## Values of density of states near the Fermi level, volume per atom and formation energy obtained for crystals of space group P4/mmm

This section records the density of states near the Fermi level, volume per atom and formation energy calculated for 7 crystals of space group P4/mmm. All values came from AM05 calculations carried out in SIESTA 5.4.2.

```
crystal     DOS within 0.2 eV of the Fermi level (states/eV per atom)  volume per atom (Å³)  formation energy (eV/atom)
K2FeCuF6                                                          0.4                 14.00                     -2.2942
K2FeCuCl6                                                         0.5                 23.16                     -1.2289
K2FeCuBr6                                                         0.6                 27.63                     -1.0184
NaSc2AgTe4                                                        0.3                 26.04                     -0.8167
Mg3Cu2P2S                                                         0.4                 15.94                     -0.5506
SrMgH4                                                            0.1                 12.45                     -0.2886
TiInCN                                                            0.3                 11.59                     -0.0088
```

- Of the crystals in the table, K2FeCuBr6 had the highest density of states near the Fermi level, at 0.6 states/eV per atom, and SrMgH4 the lowest, at 0.1 states/eV per atom.
- The formation energy and the density of states near the Fermi level generally moved in opposite directions: a higher formation energy mostly went with a lower density of states near the Fermi level.
- This tendency did not hold for K2FeCuBr6 and K2FeCuF6. Although K2FeCuBr6 had the higher formation energy (-1.0184 eV/atom against -2.2942 eV/atom), its density of states near the Fermi level of 0.6 states/eV per atom was higher than the 0.4 states/eV per atom of K2FeCuF6.
- Splitting the table gave a mean density of states near the Fermi level of 0.5 states/eV per atom for the 4 crystals that contain copper and of 0.2 states/eV per atom for the others.

Calculations of this type could not tell whether each of the crystals was possible to make, and a number of them existed only on paper.